### Calculated values of distance to the site's neighbours and change in volume per atom for point defects in crystals that contain tin

We calculate the distance to the site's neighbours and change in volume per atom of 19 point defects in crystals that contain tin with PBE+D3(BJ) in VASP, and the table below gives the results.

```
crystal       crystal structure                                                              defect  mean distance to neighbours (Å)  change in volume (%)
Sn3Se4S2                   P3m1                                                              25% Bi                           3.0312                 2.940
PtSnTe4                    P2/m                                          Sb-doped, cell of 24 atoms                           3.0042                 0.216
ZrSnSe4                    P2/m                                          Sb-doped, cell of 24 atoms                           3.0018                 0.819
Sn4Se7S                    P3m1                                          Sb-doped, cell of 36 atoms                           2.9509                -0.705
NbSnS4                    P-3m1                                          Te-doped, cell of 24 atoms                           2.8187                 2.828
Hf2SnS6                   P-3m1                                          Br-doped, cell of 36 atoms                           2.7689                 0.450
PtSn2Se2S4                 P3m1                                          Bi-doped, cell of 36 atoms                           2.7534                 0.754
SnS2                     P6_3mc                                          As-doped, cell of 24 atoms                           2.7360                 0.520
Sn4SeS7                      Pm                                          Bi-doped, cell of 24 atoms                           2.7323                 1.208
TiSn3SeS7                  P3m1                                          Bi-doped, cell of 36 atoms                           2.7113                 0.762
HfSn3SeS7                    Pm                                          In-doped, cell of 24 atoms                           2.6522                -0.589
TiSnS4                    P-3m1                                                              25% As                           2.6416                -1.825
Pt2SnSe6                  P-3m1                                           S-doped, cell of 36 atoms                           2.6117                -0.394
SnSeS                     P-3m1                                                              25% Ta                           2.5833                -4.095
MoSnS4                    P-6m2                                                            11.1% In                           2.5804                -0.172
TiSnSe4                   P-3m1  Al-doped, +1% biaxial strain in the (0001) plane, cell of 24 atoms                           2.5768                -1.137
PtSnSe4                   P-3m1                                           P-doped, cell of 24 atoms                           2.4011                -2.117
SnO                      P4/nmm                                                              25% Sb                           2.1811                -5.444
ZrHfSn2Se4S4               C2/m                                                               25% N                           2.1092                -4.353
```

The distance to the site's neighbours tends to rise with the change in volume per atom: where the change in volume per atom is larger, the distance to the site's neighbours is mostly larger too. The tendency does not hold for Bi-doped Sn4SeS7 and Sb-doped PtSnTe4. Although Bi-doped Sn4SeS7 has the larger change in volume per atom of the two, 1.208 % against 0.216 %, its distance to the site's neighbours of 2.7323 Å is smaller than the 3.0042 Å of Sb-doped PtSnTe4. A second exception involves Bi-doped TiSn3SeS7 and Sb-doped Sn4Se7S: Bi-doped TiSn3SeS7 has the larger change in volume per atom (0.762 % against -0.705 %), yet its distance to the site's neighbours is smaller than that of Sb-doped Sn4Se7S (2.7113 Å against 2.9509 Å). Of all entries, Sn3Se4S2 with 25% Bi shows the largest distance to the site's neighbours (3.0312 Å) and ZrHfSn2Se4S4 with 25% N the smallest distance to the site's neighbours (2.1092 Å).